## Crystals with the spinel structure: band gaps

For 6 crystals with the spinel structure we calculated the band gaps with revTPSS, using VASP 6.6.1. The results are collected in the table below. The structures were not relaxed in this step but had already been optimised with PBE. The column for mean atomic mass requires no calculation, since it is fixed by the formula of each crystal.

```
crystal  mean atomic mass (u)  band gap (eV)
Cr2HgS4                    62          0.000
ZnIn2O4                    51          1.164
In2CdO4                    58          0.897
Sc2ZnO4                    31          3.041
Cr2CdS4                    49          0.768
CdAl2O4                    33          2.636
```

Values of the band gap range from 0.000 eV for Cr2HgS4 to 3.041 eV for Sc2ZnO4. Crystals with a larger band gap generally have a lower mean atomic mass. The comparison of ZnIn2O4 with Cr2CdS4 runs counter to this trend. Although ZnIn2O4 has the larger band gap of the two (1.164 eV against 0.768 eV), its mean atomic mass is higher (51 u against 49 u).